### Computed change in volume per atom and gap between filled and empty levels for point defects in crystals that contain oxygen

Take 13 point defects in crystals that contain oxygen. Their change in volume per atom and gap between filled and empty levels, as listed below, were obtained from r2SCAN calculations in VASP 6.6.1.

| crystal | crystal structure | defect | change in volume (%) | gap between filled and empty levels (eV) |
|---|---|---|---|---|
| MgZnO2 | P3m1 | Cl-doped, cell of 36 atoms | 4.448 | 0.000 |
| Mg3ZnO4 | Cm | 12.5% F | 4.179 | 0.000 |
| BaSrO2 | P-6m2 | P-doped, cell of 36 atoms | 4.158 | 1.085 |
| SiO2 | P3_221 | Ga-doped, cell of 27 atoms | 3.401 | 0.015 |
| Al2GaInO6 | R3 | Mo-doped, cell of 40 atoms | 2.937 | 0.992 |
| MgZn2O3 | Pmm2 | 12.5% Ag | 2.526 | 0.000 |
| CsClO3 | R3m | Te-doped, cell of 35 atoms | 1.699 | 0.905 |
| NaNO2 | Imm2 | 25% C | 1.081 | 1.456 |
| MgZnMo2O8 | P2 | Ta-doped, cell of 24 atoms | 0.841 | 0.000 |
| ScTaO4 | I-4m2 | 5% F | 0.828 | 0.000 |
| WMoO6 | P4cc | N-doped, cell of 32 atoms | 0.497 | 0.000 |
| KLaTi2O6 | P4/mmm | Na-doped, cell of 40 atoms | -0.561 | 2.306 |
| ScAsO4 | I4_1/amd | 16.7% Si | -0.729 | 0.177 |

For these crystals, the gap between filled and empty levels and the change in volume per atom show no clear link. Cl-doped MgZnO2 has the largest change in volume per atom here, 4.448 %. ScAsO4 with 16.7% Si has the smallest, -0.729 %.